# Band gaps of crystals of two elements

I calculated the band gaps of 15 crystals of two elements with TASK, running VASP 6.6.1, and set out the values in the table below. Before these calculations, I relaxed the structures with a different method, r2SCAN. Unlike the other columns, the mean atomic mass requires no calculation of the kind described here, since it is fixed by the formula.

\begin{tabular}{lrrr}
\hline
crystal & structure & mean atomic mass (u) & band gap (eV) \\
\hline
VO2 & rutile & 28 & 0.00 \\
V4N5 & I4/m & 30 & 0.00 \\
Mg2Ge & P4/nmm & 40 & 0.00 \\
ZrO2 & P4\_2/nmc & 41 & 5.22 \\
CdO2 & Pa-3 & 48 & 2.78 \\
AlAs & P4\_2/mnm & 51 & 2.64 \\
AlAs & zinc blende & 51 & 2.46 \\
YN & P6\_3/mmc & 51 & 1.74 \\
Al2Ru & Fddd & 52 & 0.27 \\
NbN & WC type & 53 & 0.00 \\
SiSe2 & P3\_221 & 62 & 2.65 \\
HfO2 & I4\_1/amd & 70 & 5.93 \\
GaAs & zinc blende & 72 & 1.52 \\
Ga2Se3 & Imm2 & 75 & 1.83 \\
Ag3Pd & P6\_3/mmc & 108 & 0.00 \\
\hline
\end{tabular}

Averaged over the 4 crystals that contain oxygen, the band gap is 3.48 eV. For the remaining crystals the mean is 1.19 eV. I have looked for a pattern linking mean atomic mass and band gap in these data and found none that is clear.